### Exercise: comparing formation energy, density, effective hole mass and volume per atom across crystals that contain calcium

Let us work through a set of 12 crystals that contain calcium. Their formation energy, density, effective hole mass and volume per atom were calculated with VASP 6.6.1 at the PBEsol level and are listed below.

```
crystal       structure  formation energy (eV/atom)  density (g/cm³)  hole mass (mₑ)  volume per atom (Å³)
CaLi2Ta2O7       I4/mmm                     -2.8584            6.266            1.61                 11.66
CaTi2PbO6        P4/mmm                     -2.8096            6.227            0.47                 11.71
CaBeO2            I-42d                     -2.7831            3.346            1.26                 10.06
Ba3SrCa2O6        P-62m                     -2.6999            5.460            0.90                 17.12
CaGeH2O4          I-42d                     -1.9521            3.654            2.57                 10.15
CsCaI3             Pnma                     -1.8069            4.331            0.84                 42.46
CaZn3O4           Pm-3m                     -1.7204            5.798            0.83                 10.75
BaSrCa2Sb2O        Imm2                     -1.6382            4.626            0.20                 28.95
Ca3PbTe4          Pm-3m                     -1.3182            5.426            0.14                 32.05
CaScBiTe2Se2       P2/m                     -1.0968            5.745            0.39                 29.20
CaMg2P2           P-3m1                     -0.9729            2.365            0.33                 21.15
BaCaH4           Pmn2_1                     -0.5275            3.431            1.11                 14.64
```

Now compare effective hole mass with volume per atom. On the whole, the crystals with a larger effective hole mass are the ones whose volume per atom is smaller. A departure from this is found for CsCaI3 and CaMg2P2. Although the effective hole mass of CsCaI3 is larger (0.84 mₑ versus 0.33 mₑ), its volume per atom is larger (42.46 Å³ versus 21.15 Å³). Reading down the effective hole mass column, CaGeH2O4 has the largest value at 2.57 mₑ, and Ca3PbTe4 has the smallest at 0.14 mₑ. Compare CsCaI3 and CaZn3O4. Their effective hole mass is nearly the same (0.84 mₑ and 0.83 mₑ), but their volume per atom differs clearly: 42.46 Å³ against 10.75 Å³.